This page collects calculated effective electron masses for 8 crystals of space group P3m1. The calculations used LDA as implemented in GPAW 26.7.0. The geometries used here were relaxed with PBEsol in a separate step. Mean atomic masses come directly from the formulas, not from the calculations.

```
crystal     mean atomic mass (u)  electron mass (mₑ)
Cd2SeS                     83.96               0.065
Zn3CdTe4                  102.37               0.069
Ag2ICl                     94.52               0.185
Be3Cd3SeS5                 50.29               0.208
MgZnO2                     30.42               0.249
ScGaN2                     35.67               0.270
Ca2AsCl                    47.63               0.307
ScAlB2N4                   18.70               1.145
```

There is a general tendency for the mean atomic mass to be lower in crystals where the effective electron mass is larger. Compare Ca2AsCl and MgZnO2: the effective electron mass of Ca2AsCl is larger (0.307 mₑ against 0.249 mₑ), while its mean atomic mass of 47.63 u is higher than the 30.42 u of MgZnO2.